Calculated band gap and ionisation energy for films that contain caesium

We used VASP 6.6.1 with HSE06 to calculate the band gap and ionisation energy of 10 films that contain caesium. The table shows what came out. For the crystal structures we relied on a previous relaxation done with PBE.

```
crystal	crystal structure	film	band gap (eV)	ionisation energy (eV)
Cs2O(11-20)	R-3m	8.5 Å	1.4	2.60
Cs2PdC2(11-20)	P-3m1	8.6 Å	1.5	2.99
CsH(110)	CsCl type	21.8 Å	2.7	3.48
Cs2TeCl6(111)	Fm-3m	12.5 Å	3.7	6.75
CsRbICl(11-20)	R3m	7.7 Å	4.3	5.76
CsI(110)	CsCl type	6.6 Å	4.3	5.71
Cs2CdCl4(100)	I4/mmm	8.1 Å	4.4	6.74
CsAlBr4(100)	Pnma	12.6 Å	5.6	7.68
Cs2CdF4(001)	I4/mmm	7.4 Å	5.7	6.81
CsCl(001)	rock salt	10.6 Å	5.7	6.73
```

When we compare the band gap with the ionisation energy, we see that a larger band gap usually comes with a higher ionisation energy. One case that goes against this is CsCl(001) compared with Cs2TeCl6(111). With a band gap of 5.7 eV against 3.7 eV, CsCl(001) has the larger band gap, but its ionisation energy of 6.73 eV is lower than the 6.75 eV of Cs2TeCl6(111). On average, the ionisation energy is 6.50 eV for the 4 crystals that contain chlorine and 4.88 eV for the rest.